Table of densities for crystals that contain germanium

The following table gives calculated densities for 8 crystals that contain germanium. The calculations used PBE as implemented in VASP. The mean atomic mass is not a calculated result but follows directly from the chemical formula.

```
crystal             mean atomic mass (u)  density (g/cm³)
Ga2GeO2 (P4_2/mmc)                  48.8              5.7
GeCl2 (fluorite)                    47.8              3.3
Li5GeF (P4/mmm)                     18.0              1.8
PtSi4Ge (Cmmm)                      63.3              6.2
RuSiGe3 (P-6c2)                     69.4              6.6
Ge3Te2S (Cmmm)                      84.2              4.6
Si2Ge3 (Fd-3m)                      54.8              3.2
Ge2Sb (I4_1/amd)                    89.0              6.4
```

RuSiGe3 shows the highest density in the table (6.6 g/cm³), while Li5GeF shows the lowest density (1.8 g/cm³). In most pairs of crystals, the one whose density is higher also has the higher mean atomic mass. PtSi4Ge has a higher density than Ge3Te2S (6.2 g/cm³ against 4.6 g/cm³), yet its mean atomic mass is lower, at 63.3 u against 84.2 u. Ge3Te2S is less dense than PtSi4Ge despite its heavier atoms. Each atom occupies more space, 30.6 Å³ compared with 16.9 Å³, and this accounts for the difference.